## Calculated maximum atomic spin moment, change in volume per atom and distance to the site's neighbours for point defects in crystals that contain oxygen

What follows is a table of maximum atomic spin moment, change in volume per atom and distance to the site's neighbours for 14 point defects in crystals that contain oxygen, all of it calculated with HSE06 in the unnamed code.

```
crystal    crystal structure                      defect  max. spin moment of an atom (μB)  change in volume (%)  mean distance to neighbours (Å)
SiO2                P4_12_12                    12.5% Nb                             0.450                10.309                             1.90
ZrO2                  Pca2_1  Ca-doped, cell of 24 atoms                             0.614                 3.411                             2.37
MnNiHO3               Cmc2_1  Au-doped, cell of 24 atoms                             3.451                 2.822                             2.15
GaAgO2                Pna2_1   P-doped, cell of 32 atoms                             0.293                 2.569                             2.30
Ba2LaRuO6                P-1   S-doped, cell of 40 atoms                             1.863                 2.309                             2.30
CaGe2O5                 Pbam  Ga-doped, cell of 32 atoms                             0.460                 1.344                             1.91
LiNbO3                   R3c                      25% Te                             0.160                 1.246                             2.05
Mg2SiO4                P-3m1  Ga-doped, cell of 42 atoms                             0.298                 1.240                             1.84
La3NbO7                 Pnma  Sr-doped, cell of 44 atoms                             0.477                 0.791                             2.56
CaO2                    C2/c                     12.5% Y                             0.225                 0.274                             2.35
In2O3                   R-3c                    3.57% Au                             0.942                 0.102                             2.21
PbTiO3                P2_1/m  Sb-doped, cell of 30 atoms                             0.688                −0.615                             2.32
SrSnO3                  Imma   V-doped, cell of 30 atoms                             0.855                −2.222                             1.95
Ta2O5                   Pmmn                      25% Mn                             2.571                −3.766                             1.90
```

Of all the crystals in the table, SiO2 with 12.5% Nb has the largest change in volume per atom, 10.309 %. The smallest change in volume per atom, −3.766 %, belongs to Ta2O5 with 25% Mn. Here the change in volume per atom and the maximum atomic spin moment appear to go their own ways.